Point defects in crystals that contain zinc: calculated maximum gap near the Fermi level, distance to the site's neighbours and change in volume per atom

This entry collects maximum gap near the Fermi level, distance to the site's neighbours and change in volume per atom for 13 point defects in crystals that contain zinc. The values come from PBE calculations carried out in VASP 6.6.1.

| crystal | crystal structure | defect | max. gap near the Fermi level (eV) | mean distance to neighbours (Å) | change in volume (%) |
|---|---|---|---|---|---|
| Mg3Zn2CdO6 | P3m1 | In-doped, cell of 36 atoms | 0.368 | 2.132 | 2.332 |
| ZnO | zinc blende | Ga-doped, cell of 32 atoms | 0.540 | 1.907 | 0.640 |
| TiZn2O4 | P4_122 | Cu-doped, cell of 28 atoms | 1.729 | 2.002 | −0.201 |
| MgZnCdO3 | P3m1 | La-doped, cell of 24 atoms | 0.619 | 2.278 | 5.372 |
| Mg2ZnCd3Te6 | C222 | 16.7% Sb | 0.957 | 2.780 | −0.230 |
| ZnAl6SnN8 | Pm | C-doped, cell of 32 atoms | 2.240 | 2.006 | 0.881 |
| Mg2Zn3CdO6 | P3m1 | Ga-doped, cell of 48 atoms | 1.131 | 2.135 | −0.220 |
| Zn3CdSe4 | Pmm2 | I-doped, +1.2% biaxial strain in the (100) plane, cell of 32 atoms | 0.802 | 2.890 | 2.162 |
| Mg3Zn2O5 | C2/m | Cu-doped, cell of 30 atoms | 1.388 | 2.163 | −0.149 |
| MgZn5O6 | Cm | Ga-doped, cell of 24 atoms | 0.886 | 1.921 | 1.010 |
| Mg2Zn2HgTe5 | R3m | Li-doped, cell of 30 atoms | 0.694 | 2.711 | −1.089 |
| MgZnCd2O4 | P3m1 | Al-doped, cell of 32 atoms | 0.253 | 1.814 | −2.786 |
| Zn3Si2GeN6 | P31m | Al-doped, cell of 36 atoms | 0.203 | 1.934 | 0.220 |

La-doped MgZnCdO3 has the largest change in volume per atom in the table, at 5.372 %, while Al-doped MgZnCd2O4 has the smallest, at −2.786 %. The distance to the site's neighbours and the change in volume per atom do not appear to be related in any consistent way here.